Calculated band gaps of crystals of three elements

The following table contains calculated band gaps for 7 crystals of three elements. The calculations were done with RPBE in VASP 6.6.1. The crystal structures had been relaxed with PBEsol before these calculations. The mean atomic mass in the table is not a result of the calculations but follows directly from the chemical formula.

| crystal | structure | band gap (eV) | mean atomic mass (u) |
|---|---|---|---|
| Al4CuRh | I422 | 0.00 | 46 |
| Cd2SnO4 | Pbam | 0.66 | 58 |
| Mn3Zn2Au | Cmmm | 0.00 | 82 |
| Al5As2P3 | Imm2 | 1.39 | 38 |
| Y2TlP3 | P-6m2 | 0.00 | 79 |
| SnSiO4 | Cmmm | 2.25 | 35 |
| TaNbO5 | I4mm | 1.36 | 51 |

In general, the mean atomic mass is lower where the band gap is larger, though not in every case. For Cd2SnO4 and Al4CuRh, the trend is reversed: Cd2SnO4 has the larger band gap of the two (0.66 eV and 0.00 eV), but the mean atomic mass of Cd2SnO4 (58 u) is higher than that of Al4CuRh (46 u).